For 8 films that contain oxygen, the mean nearest-neighbour distance, minimum direct gap and surface energy were calculated with revPBE, using SIESTA. The results are given in the following table.

| crystal | crystal structure | film | mean nearest-neighbour distance (Å) | minimum direct gap (eV) | surface energy (J/m²) |
|---|---|---|---|---|---|
| HfO2(001) | rutile | 6.4 Å | 1.96 | 4.3 | 1.385 |
| HfGeO4(10-10) | P6_3mc | 5.2 Å | 1.81 | 1.2 | 1.057 |
| In2O3(0001) | R-3c | 4.9 Å | 2.08 | 1.3 | 1.009 |
| TiO2(001) | rutile | 5.9 Å | 1.80 | 2.7 | 0.724 |
| Ta2O5(010) | Pmmn | 13.1 Å | 1.92 | 2.3 | 0.565 |
| Nb2O5(100) | C2/m | 12.9 Å | 1.87 | 2.2 | 0.558 |
| YTaO4(100) | I-4m2 | 8.0 Å | 1.99 | 3.9 | 0.532 |
| NaBiO2(001) | C2/c | 4.8 Å | 2.20 | 2.3 | 0.231 |

The largest minimum direct gap in the table was found for HfO2(001) (4.3 eV), the smallest for HfGeO4(10-10) (1.2 eV). Within this set of crystals, the minimum direct gap and the mean nearest-neighbour distance showed no clear connection.